# Survey of crystals that contain germanium: refractive index and minimum direct gap

For 8 crystals that contain germanium, the refractive index and minimum direct gap were calculated with r2SCAN, using the unnamed code. The table collects the results. The crystal structures had been relaxed with PBE before these calculations.

| crystal | long-wavelength refractive index | minimum direct gap (eV) |
|---|---|---|
| Si5GeN8 (Pm) | 2.0 | 4.601 |
| Si2GeN4 (Pm) | 2.1 | 4.132 |
| Si3Ge3N8 (P-6) | 2.1 | 3.482 |
| Si3Ge3N8 (Imm2) | 2.4 | 2.568 |
| Hf3Ge3N8 (P-6) | 2.3 | 1.899 |
| Hf5GeN8 (Pm) | 2.5 | 1.667 |
| Zr3Ge3N8 (R3) | 2.6 | 1.643 |
| Hf3Ge3N8 (R3) | 2.5 | 1.618 |

Zr3Ge3N8 has the highest refractive index in the table, 2.6, and Si5GeN8 has the lowest, at 2.0. Crystals with a higher refractive index mostly have a smaller minimum direct gap. Si3Ge3N8 (Imm2) and Hf3Ge3N8 (P-6) go against the tendency. With 2.4 against 2.3, the refractive index of Si3Ge3N8 (Imm2) is higher, while its minimum direct gap, 2.568 eV, is larger than that of Hf3Ge3N8 (P-6), 1.899 eV. Among the 4 crystals that contain silicon, the mean refractive index is 2.1. The other crystals give a mean of 2.5.